The table lists the bulk modulus, Poisson's ratio, Debye temperature and longitudinal speed of sound of 10 crystals of space group P6_3mc, calculated with PET-OMat-S in UPET.

| crystal | bulk modulus (GPa) | Poisson's ratio | elastic Debye temperature (K) | longitudinal speed of sound (km/s) |
|---|---|---|---|---|
| Si2PbC3 | 151.0 | 0.2114 | 575.7 | 6.8 |
| SiSn | 51.9 | 0.2250 | 307.4 | 4.8 |
| LuScOs4 | 224.5 | 0.3759 | 255.4 | 4.4 |
| NbSiC2 | 183.8 | 0.3158 | 576.0 | 7.7 |
| Si2SnC3 | 168.9 | 0.2005 | 735.9 | 8.5 |
| FeBC | 153.1 | 0.2033 | 746.5 | 7.4 |
| Ga4SbP3 | 63.6 | 0.2337 | 352.5 | 5.2 |
| Si2GeC3 | 194.5 | 0.1671 | 933.6 | 10.0 |
| CaGe2 | 49.0 | 0.2091 | 328.5 | 4.8 |
| AlGaInP3 | 70.2 | 0.2615 | 382.8 | 5.8 |

On the whole, the Debye temperature and the Poisson's ratio move in opposite directions, with a higher Debye temperature mostly matching a lower Poisson's ratio. A departure from this pattern appears for NbSiC2 and CaGe2. The Debye temperature is higher for NbSiC2 (576.0 K) than for CaGe2 (328.5 K), yet the Poisson's ratio is higher for NbSiC2 (0.3158) than for CaGe2 (0.2091).